## Computed mean nearest-neighbour distance, Debye temperature, shear modulus and density for crystals of three elements

Using PET-OMAD-S in UPET, mean nearest-neighbour distance, Debye temperature, shear modulus and density were calculated for 9 crystals of three elements, and the table gives the results.

| crystal | structure | mean nearest-neighbour distance (Å) | elastic Debye temperature (K) | shear modulus (GPa) | density (g/cm³) |
|---|---|---|---|---|---|
| Al2BSb3 | P3m1 | 2.4658 | 286 | 30.09 | 4.72 |
| ZrHfGe2 | P4/mmm | 2.6930 | 307 | 54.71 | 8.82 |
| CaMg3O4 | Pm-3m | 2.1993 | 833 | 107.27 | 3.45 |
| GaInS3 | Cc | 2.2909 | 239 | 17.05 | 3.92 |
| AlIn2Sb3 | P3m1 | 2.7395 | 220 | 23.72 | 5.27 |
| Ca2CdPd2 | Immm | 2.8090 | 243 | 25.39 | 6.12 |
| Ca2PBr | R-3m | 2.8887 | 307 | 23.12 | 3.04 |
| Ta2NbC3 | I4/mmm | 2.2032 | 524 | 151.85 | 12.38 |
| La3ScP4 | Pm-3m | 2.9293 | 256 | 24.46 | 4.84 |

As a rule, a higher Debye temperature goes with a higher shear modulus in this table. Ca2PBr runs against this: its Debye temperature is higher than that of Ca2CdPd2 (307 K against 243 K), yet its shear modulus, 23.12 GPa, is lower than the 25.39 GPa of Ca2CdPd2. Of the crystals in the table, Ta2NbC3 has the highest shear modulus, 151.85 GPa, and GaInS3 the lowest shear modulus, 17.05 GPa.